### Computed transverse speed of sound and lattice parameter a for crystals of space group I-4 that contain tellurium

The table lists the transverse speed of sound and lattice parameter a of 11 crystals of space group I-4 that contain tellurium, calculated with PET-OMAD-S in UPET 0.3.1.

<table>
<tr><th>crystal</th><th>transverse speed of sound (km/s)</th><th>a (Å)</th></tr>
<tr><td>ZnGa2Te4</td><td>1.89</td><td>5.9256</td></tr>
<tr><td>AlGaCu2Te4</td><td>1.97</td><td>6.0037</td></tr>
<tr><td>GaInHgTe4</td><td>1.51</td><td>6.0565</td></tr>
<tr><td>GaInCu2Te4</td><td>1.84</td><td>6.0922</td></tr>
<tr><td>Ga2CdTe4</td><td>1.75</td><td>6.0940</td></tr>
<tr><td>AlGaCdTe4</td><td>1.77</td><td>6.1087</td></tr>
<tr><td>HfSnTe4</td><td>1.22</td><td>6.1966</td></tr>
<tr><td>CdCuAgGeTe4</td><td>1.65</td><td>6.2609</td></tr>
<tr><td>In2CuAgTe4</td><td>1.62</td><td>6.3063</td></tr>
<tr><td>Li2GaInTe4</td><td>1.57</td><td>6.3494</td></tr>
<tr><td>InTlTeS4</td><td>1.50</td><td>7.2783</td></tr>
</table>

The lattice parameter a ranges from 5.9256 Å for ZnGa2Te4 to 7.2783 Å for InTlTeS4. As a tendency, crystals whose lattice parameter a is larger have a lower transverse speed of sound.

A counterexample is AlGaCdTe4, whose lattice parameter a of 6.1087 Å is larger than the 6.0565 Å of GaInHgTe4, while its transverse speed of sound, 1.77 km/s, is higher than the 1.51 km/s found for GaInHgTe4. A further exception is Li2GaInTe4. Its lattice parameter a of 6.3494 Å is larger than that of HfSnTe4 (6.1966 Å), yet its transverse speed of sound of 1.57 km/s is higher than the 1.22 km/s of HfSnTe4. GaInHgTe4 and GaInCu2Te4 have nearly the same lattice parameter a, 6.0565 Å and 6.0922 Å, but clearly different values of transverse speed of sound, 1.51 km/s and 1.84 km/s. Among the crystals, 7 contain gallium. Their mean lattice parameter a is 6.0900 Å, that of the others 6.5105 Å.